# Calculated shear modulus, maximum zone-centre phonon frequency without LO shift and bulk modulus for crystals that contain tungsten

Listed here are 10 crystals that contain tungsten together with their shear modulus, maximum zone-centre phonon frequency without LO shift and bulk modulus, which were obtained from EAM calculations in LAMMPS 22 Jul 2025.

| crystal | shear modulus (GPa) | max. phonon at Γ, no LO shift (cm⁻¹) | bulk modulus (GPa) |
|---|---|---|---|
| TaW3Mo3 (Cm) | 127.24 | 253 | 273.14 |
| Pt6WMo2 (C2/m) | 26.62 | 172 | 202.75 |
| CoW7 (C2/m) | 136.30 | 243 | 263.60 |
| TiW6 (C2/m) | 133.74 | 298 | 258.65 |
| CoW7 (Cmmm) | 135.76 | 238 | 263.57 |
| TaW2Mo (P2/m) | 122.77 | 243 | 265.12 |
| TaW3 (R-3m) | 131.23 | 226 | 279.52 |
| Ta3W4 (C2/m) | 111.87 | 195 | 256.06 |
| Ta2W3 (C2/m) | 114.37 | 202 | 258.20 |
| WMo3 (Pmma) | 131.82 | 279 | 282.95 |

Crystals with a higher shear modulus tend to have a higher maximum zone-centre phonon frequency without LO shift as well. Compared with TaW3Mo3, CoW7 (Cmmm) has a higher shear modulus (135.76 GPa vs. 127.24 GPa) and still a lower maximum zone-centre phonon frequency without LO shift (238 cm⁻¹ vs. 253 cm⁻¹), contrary to the trend.